Here are 9 crystals of two elements with their band gap and density. The values come from AM05+U calculations run in VASP.

| crystal | band gap (eV) | density (g/cm³) |
|---|---|---|
| SiO2 (P3_121) | 5.8 | 2.50 |
| BeSe (zinc blende) | 2.5 | 4.29 |
| HfO2 (P3_121) | 4.7 | 4.79 |
| ZnSe (zinc blende) | 1.9 | 5.51 |
| CuSe (P4_2/mmc) | 0.0 | 5.72 |
| CuO (P4_2/mmc) | 0.0 | 6.36 |
| In2O3 (P-4m2) | 0.0 | 6.50 |
| Gd2O3 (P-4m2) | 1.5 | 7.43 |
| ErGa3 (Cu3Au type) | 0.0 | 8.63 |

As a rule, though with exceptions, the band gap is smaller where the density is higher. Gd2O3 and CuSe go against this. Gd2O3 has the higher density of the two (7.43 g/cm³ against 5.72 g/cm³), yet its band gap is larger: 1.5 eV against 0.0 eV.